### Films that contain sodium: surface energy and work function

For 12 films that contain sodium, the table gives surface energy and work function. The values come from PBE calculations run in SIESTA.

| crystal | crystal structure | film | surface energy (J/m²) | work function (eV) |
|---|---|---|---|---|
| Na2SeO(110) | P4/mmm | 6.2 Å | 0.33 | 4.098 |
| Na6SiTe(11-20) | P-6m2 | 8.0 Å | 0.34 | 2.321 |
| NaTl(001) | Fd-3m | 5.8 Å | 0.42 | 2.375 |
| Na4VSbAs4(010) | I222 | 10.5 Å | 0.52 | 3.543 |
| NaSn2As2(11-20) | R-3m | 6.1 Å | 0.59 | 4.220 |
| NaAlGe(100) | P4/nmm | 6.3 Å | 0.64 | 3.433 |
| Na2MgSn(10-10) | P6_3/mmc | 8.7 Å | 0.68 | 2.705 |
| NaCrSe2(11-20) | R-3m | 5.7 Å | 0.69 | 3.974 |
| NaCu4Sb2(11-20) | R-3m | 6.4 Å | 0.77 | 3.709 |
| Na2PtO2(010) | Immm | 7.0 Å | 0.82 | 2.736 |
| NaFeO2(11-20) | R-3m | 7.6 Å | 0.82 | 3.110 |
| NaTiO2(11-20) | R-3m | 9.0 Å | 1.11 | 1.746 |

Across these crystals, knowing the surface energy says little about the work function. Close in surface energy, at 0.68 J/m² and 0.69 J/m², the crystals Na2MgSn(10-10) and NaCrSe2(11-20) are far apart in work function, at 2.705 eV and 3.974 eV. Work function ranges from 1.746 eV for NaTiO2(11-20) up to 4.220 eV for NaSn2As2(11-20).